Table: band gap, ionisation energy and electron affinity, films with (11-20) faces that contain selenium

Table of band gap, ionisation energy and electron affinity, calculated with PW91 in GPAW, covering 6 films with (11-20) faces that contain selenium. Geometries: taken from a prior relaxation with PBEsol.

| crystal | crystal structure | film | band gap (eV) | ionisation energy (eV) | electron affinity (eV) |
|---|---|---|---|---|---|
| Zn2SeS(11-20) | R3m | 5.8 Å | 2.196 | 5.8 | 3.7 |
| Zn2TeSe(11-20) | P3m1 | 8.3 Å | 2.030 | 5.5 | 3.5 |
| ZnCdSe2(11-20) | P3m1 | 8.3 Å | 1.790 | 5.9 | 4.1 |
| ZnHgSe2(11-20) | P3m1 | 8.3 Å | 1.290 | 5.7 | 4.4 |
| ZnHgSeS(11-20) | R3m | 8.1 Å | 1.266 | 5.8 | 4.5 |
| ZnCdHgSe3(11-20) | P3m1 | 10.5 Å | 1.021 | 5.6 | 4.5 |

There is a general tendency here for a larger electron affinity to go with a smaller band gap. Zn2SeS(11-20) goes against this: its electron affinity is larger than that of Zn2TeSe(11-20) (3.7 eV against 3.5 eV), yet its band gap of 2.196 eV is larger than the 2.030 eV of Zn2TeSe(11-20).